## Crystals that contain oxygen: net spin moments per atom

The table lists the net spin moments per atom of 11 crystals that contain oxygen, calculated with r2SCAN in VASP. The structures come from a prior relaxation with PBE+U. The mean atomic mass is not a result of the calculations but follows from the formula.

<table>
<tr><th>crystal</th><th>mean atomic mass (u)</th><th>net moment per atom (μB)</th></tr>
<tr><td>CoHgO2 (Pna2_1)</td><td>72.9</td><td>0.000</td></tr>
<tr><td>Rb2VO3 (Cmce)</td><td>45.0</td><td>0.000</td></tr>
<tr><td>Na8Fe2Ag6O9 (P-3)</td><td>43.5</td><td>0.000</td></tr>
<tr><td>LuFeRe2O8 (P2/c)</td><td>60.9</td><td>0.000</td></tr>
<tr><td>Cd3CoC4O12 (R-3)</td><td>31.8</td><td>0.150</td></tr>
<tr><td>Mg2Nb2NiO8 (C2/c)</td><td>32.4</td><td>0.154</td></tr>
<tr><td>CrAlCdO4 (Imma)</td><td>36.5</td><td>0.428</td></tr>
<tr><td>MgCrNiO4 (Pmmn)</td><td>28.4</td><td>0.572</td></tr>
<tr><td>Cr2Bi2O7 (Fd-3m)</td><td>57.6</td><td>0.691</td></tr>
<tr><td>BaSr2Co3O6 (P6_322)</td><td>48.8</td><td>0.750</td></tr>
<tr><td>MnAgMoO4 (Imma)</td><td>46.1</td><td>0.857</td></tr>
</table>

Crystals that contain chromium (3 of them) reach a mean net spin moment per atom of 0.564 μB, against 0.239 μB for the rest. Sorting by the mean atomic mass leaves the net spin moment per atom without any clear pattern.